### Calculated values of density of states near the Fermi level and mean nearest-neighbour distance for films with (10-10) faces

The density of states near the Fermi level and mean nearest-neighbour distance shown in the table for 6 films with (10-10) faces are not measured but computed, using RPBE as implemented in SIESTA.

| crystal | crystal structure | film | DOS within 0.2 eV of the Fermi level (states/eV per atom) | mean nearest-neighbour distance (Å) |
|---|---|---|---|---|
| VN(10-10) | NiAs type | 7.1 Å | 0.7 | 2.021 |
| Fe2Ni(10-10) | – | 10 Å, Fe at the surface | 1.0 | 2.373 |
| Ti3Ta(10-10) | – | 10 Å, Ta at the surface | 1.5 | 2.782 |
| Ti(10-10) | – | 10 Å, Ti at the surface | 1.7 | 2.810 |
| Ti3Al(10-10) | – | 10 Å, Al at the surface | 1.3 | 2.822 |
| Li7La3In2Bi6(10-10) | – | 12 Å, In at the surface | 0.4 | 2.980 |

For this set of crystals, the density of states near the Fermi level and the mean nearest-neighbour distance vary largely independently of one another. Among the crystals in the table, 3 contain titanium. Their mean density of states near the Fermi level is 1.5 states/eV per atom, whereas the mean for the others is 0.7 states/eV per atom.